**Crystals that contain platinum and their calculated densities of states near the Fermi level**

This table gives the densities of states near the Fermi level of 12 crystals that contain platinum as calculated with r2SCAN in VASP. Before these calculations, the crystal structures had been relaxed with r2SCAN+rVV10. Mean atomic masses were worked out from the formulas and do not depend on the method of calculation.

| crystal | structure | mean atomic mass (u) | DOS within 0.2 eV of the Fermi level (states/eV per atom) |
|---|---|---|---|
| PtMoSe4 | P2/m | 101.15 | 0.55 |
| NbPtSe4 | P2/m | 100.64 | 0.55 |
| TaPtSe4 | P2/m | 115.32 | 0.51 |
| PtMoS4 | C2/m | 69.88 | 0.50 |
| PtWSe4 | P2/m | 115.80 | 0.48 |
| PtReS4 | C2/m | 84.92 | 0.47 |
| PtWS4 | C2/m | 84.53 | 0.44 |
| PtMoTe4 | P-6m2 | 133.57 | 0.44 |
| PtWS4 | P2/m | 84.53 | 0.42 |
| VPtS4 | P2/m | 62.38 | 0.42 |
| PtWSe4 | P3m1 | 115.80 | 0.18 |
| PtSe2 | CdI2 type | 117.67 | 0.13 |

TaPtSe4 and PtWSe4 (P3m1) sit almost level in mean atomic mass (115.32 u and 115.80 u), while their density of states near the Fermi level values, 0.51 states/eV per atom and 0.18 states/eV per atom, are well apart. Sorting by mean atomic mass does not put the density of states near the Fermi level values into any recognisable order.